### Calculated net spin moments per atom of crystals of space group Pnma

For 11 crystals of space group Pnma, the table gives the net spin moments per atom obtained from PBE calculations in Quantum ESPRESSO 7.5. Mean atomic masses in the table follow directly from the formulas and are not results of the calculations.

| crystal | mean atomic mass (u) | net moment per atom (μB) |
|---|---|---|
| CrAs | 63.5 | 1.2 |
| BiFeO3 | 62.6 | 0.8 |
| MnNiGe | 62.1 | 1.0 |
| NbCrP | 58.6 | 0.5 |
| LaFeO3 | 48.6 | 0.7 |
| MnCoP | 48.3 | 1.0 |
| YCrO3 | 37.8 | 0.6 |
| MnO2 | 29.0 | 0.0 |
| LiMnAsO4 | 28.7 | 0.7 |
| LiVAsO5 | 26.6 | 0.1 |
| LiCoPO4 | 23.0 | 0.4 |

Among these crystals, CrAs has the largest net spin moment per atom, at 1.2 μB, while MnO2 has the smallest, at 0.0 μB. Crystals with a larger net spin moment per atom mostly have a higher mean atomic mass as well. With a net spin moment per atom of 0.7 μB, LiMnAsO4 exceeds NbCrP (0.5 μB) in this respect, yet the mean atomic mass of LiMnAsO4, 28.7 u, is lower than that of NbCrP, 58.6 u. Averaged over the 7 crystals that contain oxygen, the net spin moment per atom comes to 0.5 μB. For the others the mean is 0.9 μB.